Below you will find 6 crystals of space group P-31m. Their lattice parameter c, density and minimum direct gap were calculated with HSE06+D3, and VASP was the program used. Keep in mind that the mean atomic mass needs no calculation of this kind, since the formula already fixes it.

```
crystal  c (Å)  density (g/cm³)  mean atomic mass (u)  minimum direct gap (eV)
InSiTe3   7.30             5.55                   105                     1.32
YSiTe3    7.43             4.93                   100                     1.73
ScSiTe3   7.30             4.90                    91                     1.67
Zr2PtS6   6.09             4.73                    63                     2.26
ScSiSe3   6.87             4.13                    62                     2.01
ScSiS3    6.60             2.57                    34                     1.99
```

As a general pattern, the lattice parameter c tends to be smaller where the minimum direct gap is larger. Some crystals may not follow it. Exceptions do occur, such as YSiTe3 compared with InSiTe3. With 1.73 eV against 1.32 eV, YSiTe3 has the larger minimum direct gap, but its lattice parameter c (7.43 Å) is larger than that of InSiTe3 (7.30 Å). On average, the minimum direct gap is 1.57 eV for the 3 crystals that contain tellurium and 2.09 eV for the remaining ones.